**Table of mean nearest-neighbour distance and minimum direct gap for sheets that contain indium**

The mean nearest-neighbour distance and minimum direct gap of 7 sheets that contain indium were calculated with r2SCAN+D4, using VASP, and are given in the table.

| crystal | form | mean nearest-neighbour distance (Å) | minimum direct gap (eV) |
|---|---|---|---|
| GaInSe2 | single layer | 2.5569 | 2.080 |
| GaInS2 | 2 layers | 2.4300 | 1.896 |
| InTe | turned 180°, Te over Te | 2.8166 | 1.642 |
| GaInTe2 | single layer | 2.6849 | 1.775 |
| InSe | 2 layers | 2.6464 | 1.520 |
| InS | single layer | 2.5222 | 2.377 |
| InSbSe3 | single layer | 2.7608 | 1.495 |

A larger minimum direct gap generally goes with a smaller mean nearest-neighbour distance here, though not in every case. GaInSe2 and GaInS2 go against this: GaInSe2 has the larger minimum direct gap (2.080 eV against 1.896 eV) but the larger mean nearest-neighbour distance (2.5569 Å against 2.4300 Å). The largest minimum direct gap belongs to InS (2.377 eV), the smallest minimum direct gap to InSbSe3 (1.495 eV).